The table lists the minimum direct gap and formation energy of 10 crystals that contain oxygen, calculated with r2SCAN in the unnamed plane-wave code.

| crystal | structure | minimum direct gap (eV) | formation energy (eV/atom) |
|---|---|---|---|
| SiO2 | P6_422 | 6.489 | −3.0112 |
| Ba2Al3InO8 | P3 | 3.582 | −2.9715 |
| LuTaO4 | P-4m2 | 3.158 | −3.3311 |
| LuYV2O8 | I-4 | 3.056 | −3.2535 |
| HfSnO4 | I4_1md | 3.017 | −2.7864 |
| Sr3Al2O6 | I4/mmm | 2.780 | −3.1730 |
| SiGe2SnO8 | Pmmm | 2.475 | −1.9622 |
| ScAl2Cu3O6 | C2/m | 2.378 | −2.3578 |
| Sr2ZrPbO6 | Amm2 | 1.781 | −2.6860 |
| In4Te5O | Cm | 1.057 | −0.5594 |

Where the formation energy is higher, the minimum direct gap is mostly smaller. SiO2 and LuTaO4 go against this tendency. The formation energy of SiO2 is higher (−3.0112 eV/atom against −3.3311 eV/atom), yet its minimum direct gap is larger: 6.489 eV against 3.158 eV. SiO2 and Ba2Al3InO8 show that a similar formation energy need not mean a similar minimum direct gap. The formation energies are −3.0112 eV/atom and −2.9715 eV/atom, the minimum direct gaps 6.489 eV and 3.582 eV.